Data brief: Young's modulus, density and lattice parameter a of crystals of space group F-43m that contain oxygen

For 13 crystals of space group F-43m that contain oxygen, the Young's modulus, density and lattice parameter a were calculated with PET-OMat-S using UPET. The results are tabulated below.

```
crystal,Young's modulus (GPa),density (g/cm³),a (Å)
SiGeO4,111.03,2.378,7.720
BeMoO4,76.57,2.338,7.830
BeWO4,77.45,3.431,7.923
BaSrTaAlO6,244.38,6.959,7.962
KNbCdWO6,179.33,6.615,8.074
BaSrMgReO6,174.32,6.687,8.082
SnSiO4,61.77,2.565,8.173
MgAl4CoO8,243.36,3.880,8.175
MgCdCo4O8,157.46,5.806,8.303
FeNi4GeO8,163.56,5.628,8.339
AlGaFe4O8,179.75,5.028,8.396
CaCr4CoO8,147.46,4.444,8.663
ZnIn4NiO8,119.82,6.372,9.051
```

Where the Young's modulus was higher, the density was usually higher too. Against this, MgAl4CoO8 had a higher Young's modulus than ZnIn4NiO8 (243.36 GPa and 119.82 GPa), while its density was lower (3.880 g/cm³ and 6.372 g/cm³).